Films with (010) faces: mean nearest-neighbour distance and surface energy

The table lists the calculated mean nearest-neighbour distance and surface energy of 15 films with (010) faces, obtained with MACE-MPA-0+D3(BJ) in MACE 0.3.16.

| crystal | crystal structure | film | mean nearest-neighbour distance (Å) | surface energy (J/m²) |
|---|---|---|---|---|
| ScAl3Ga2N6(010) | C2/m | 4.5 Å | 1.990 | 2.86 |
| Al4SbAs3(010) | Cm | 4.1 Å | 2.454 | 0.78 |
| YTaO4(010) | P2/c | 5.5 Å | 1.954 | 0.83 |
| YSc2N3(010) | Immm | 9.3 Å | 2.221 | 1.68 |
| GaAlN2(010) | Cm | 7.9 Å | 1.867 | 2.26 |
| Li2HfO3(010) | C2/c | 8.9 Å | 1.993 | 2.84 |
| BaS2(010) | C2/c | 4.8 Å | 2.419 | 0.57 |
| NaNO2(010) | Imm2 | 8.2 Å | 1.543 | 0.56 |
| Cu2GeS3(010) | Cc | 5.7 Å | 2.228 | 0.68 |
| SnSiO4(010) | Cmmm | 6.4 Å | 1.866 | 1.31 |
| Ta2O5(010) | Cmmm | 6.5 Å | 1.932 | 0.92 |
| SiO2(010) | Pna2_1 | 7.0 Å | 1.592 | 2.05 |
| LuSc2N3(010) | Immm | 4.6 Å | 2.157 | 1.56 |
| MgZn3O4(010) | Amm2 | 4.0 Å | 1.957 | 2.64 |
| Cu2GeSe3(010) | Cc | 11.9 Å | 2.373 | 0.64 |

NaNO2(010) has the smallest mean nearest-neighbour distance (1.543 Å), and Al4SbAs3(010) the largest (2.454 Å). No consistent connection between mean nearest-neighbour distance and surface energy appears in the table. The mean nearest-neighbour distance of YTaO4(010) (1.954 Å) is close to that of MgZn3O4(010) (1.957 Å), while the surface energy is 0.83 J/m² and 2.64 J/m² respectively.